Calculated lattice parameter a, elastic constant C11, shear modulus and bulk modulus of 7 crystals with the antifluorite structure. Method optB88-vdW, program VASP 6.6.1.

| crystal | a (Å) | C11 (GPa) | shear modulus (GPa) | bulk modulus (GPa) |
|---|---|---|---|---|
| Li2O | 4.6200 | 205.1 | 70.8 | 82.5 |
| Al2Co | 5.6443 | 189.3 | 50.1 | 116.7 |
| Li2S | 5.7056 | 85.0 | 33.8 | 41.7 |
| Li2Se | 6.0064 | 67.5 | 27.0 | 34.6 |
| Al2Au | 6.0555 | 138.2 | 37.6 | 103.5 |
| Ga2Au | 6.2146 | 79.8 | 14.5 | 66.6 |
| Li2Te | 6.5142 | 47.5 | 18.9 | 26.8 |

Li2Te has the largest lattice parameter a (6.5142 Å), and Li2O has the smallest lattice parameter a (4.6200 Å). Mostly, a crystal with a larger lattice parameter a has a lower shear modulus. An exception is Al2Au: its lattice parameter a is larger than that of Li2S (6.0555 Å against 5.7056 Å), yet its shear modulus is higher (37.6 GPa against 33.8 GPa). With one element replaced down its group (Li2O 4.6200 Å, Li2S 5.7056 Å, Li2Se 6.0064 Å, Li2Te 6.5142 Å), lattice parameter a goes up at each step.